This table holds 12 crystals of space group P3m1 that contain lead. For each one it gives the elastic constant C44, minimum optical phonon frequency, mean nearest-neighbour distance and elastic constant C33, as calculated with PBEsol in VASP.

```
crystal	C44 (GPa)	min. optical phonon at Γ (cm⁻¹)	mean nearest-neighbour distance (Å)	C33 (GPa)
Si2PbC3	93	102.8	1.9258	407
Zr2HfPb3O9	48	29.3	2.1078	190
Si5Pb	35	49.5	2.3929	144
CdAu3Pb	20	46.9	2.8167	120
ZnPbAsP	14	33.4	2.4846	113
MgSnPbS3	46	56.4	2.7684	103
MgSnPbSe3	41	55.8	2.8817	87
CdSnPbSe3	30	55.4	2.9156	81
MgSnPbTe3	34	51.6	3.0708	69
Ag2PbAsI	13	29.6	2.7167	52
CaPb2SbP	13	39.4	2.8908	46
HgPb2TeS2	13	27.3	2.7355	27
```

Of all crystals here, Si2PbC3 has the highest elastic constant C33. Its value is 407 GPa. The lowest elastic constant C33 belongs to HgPb2TeS2, with 27 GPa. The table shows a trend. When the elastic constant C44 is higher, the elastic constant C33 is mostly higher too. Compare MgSnPbSe3 and CdAu3Pb: elastic constant C44 41 GPa and 20 GPa, elastic constant C33 87 GPa and 120 GPa. Here the crystal with the higher elastic constant C44 has the lower elastic constant C33, against the trend. The series MgSnPbS3 103 GPa, MgSnPbSe3 87 GPa, MgSnPbTe3 69 GPa replaces one element by heavier members of its group. The elastic constant C33 falls each time.